## Computed maximum atomic spin moment and maximum gap near the Fermi level of selected point defects in crystals that contain barium

For 8 point defects in crystals that contain barium, the maximum atomic spin moment and maximum gap near the Fermi level were calculated with CP2K at the PBE level and are given in the table. The calculations used crystal structures relaxed with r2SCAN.

<table>
<tr><th>crystal</th><th>crystal structure</th><th>defect</th><th>max. spin moment of an atom (μB)</th><th>max. gap near the Fermi level (eV)</th></tr>
<tr><td>BaSrHf2O6</td><td>Cmmm</td><td>25% Fe</td><td>3.9</td><td>0.900</td></tr>
<tr><td>BaSr2Ti3O9</td><td>P-3m1</td><td>Ti vacancy (site 1 of 2), cell of 29 atoms</td><td>0.7</td><td>1.265</td></tr>
<tr><td>Ba2HfTiO6</td><td>Fm-3m</td><td>V-doped, cell of 40 atoms</td><td>1.0</td><td>1.536</td></tr>
<tr><td>BaTiO3</td><td>Pm</td><td>O vacancy (next to 1 Ti), cell of 29 atoms</td><td>0.0</td><td>2.060</td></tr>
<tr><td>BaSi6N8</td><td>Imm2</td><td>12.5% C</td><td>0.7</td><td>2.356</td></tr>
<tr><td>BaI2</td><td>P-62m</td><td>Ba vacancy (site 1 of 2), cell of 26 atoms</td><td>0.3</td><td>2.897</td></tr>
<tr><td>BaSnP2O8</td><td>C2/m</td><td>25% Si</td><td>0.6</td><td>3.656</td></tr>
<tr><td>BaClF</td><td>P4/nmm</td><td>Ba vacancy, cell of 23 atoms</td><td>0.0</td><td>6.143</td></tr>
</table>

For most crystals in the table, a larger maximum gap near the Fermi level corresponds to a smaller maximum atomic spin moment. This does not hold for BaSnP2O8 with 25% Si and the O vacancy in BaTiO3: BaSnP2O8 with 25% Si has the larger maximum gap near the Fermi level of the two, 3.656 eV compared with 2.060 eV, while its maximum atomic spin moment of 0.6 μB is larger than the 0.0 μB of the O vacancy in BaTiO3.